For 8 crystals that contain tantalum, I calculated the density and volume per atom with PBEsol in GPAW 26.7.0, and the results are in the table below. As for the mean atomic mass, that is taken from the formula rather than calculated.

```
crystal,structure,density (g/cm³),mean atomic mass (u),volume per atom (Å³)
Ta3NbC4,Pm-3m,12.9,85,10.97
Ta2As3,C2/m,10.5,117,18.53
TiTaNb2O8,Pmmm,6.6,45,11.39
TaWMoSi6,Cm,8.5,70,13.72
TaTe2,Pa-3,9.3,145,25.92
Hf3TaWC5,Imm2,13.9,96,11.50
TaW7,P-4m2,18.9,183,16.15
TaMo,R-3m,13.6,138,16.86
```

TaTe2 has the largest volume per atom in the table, at 25.92 Å³, and Ta3NbC4 the smallest, at 10.97 Å³. Where the mean atomic mass is higher, the volume per atom tends to be larger too. Against this, TaW7 has a higher mean atomic mass than Ta2As3 (183 u against 117 u), while its volume per atom is smaller: 16.15 Å³ against 18.53 Å³.

Keep in mind that some of these crystals exist only on paper, and the calculations say nothing about whether each one can be made.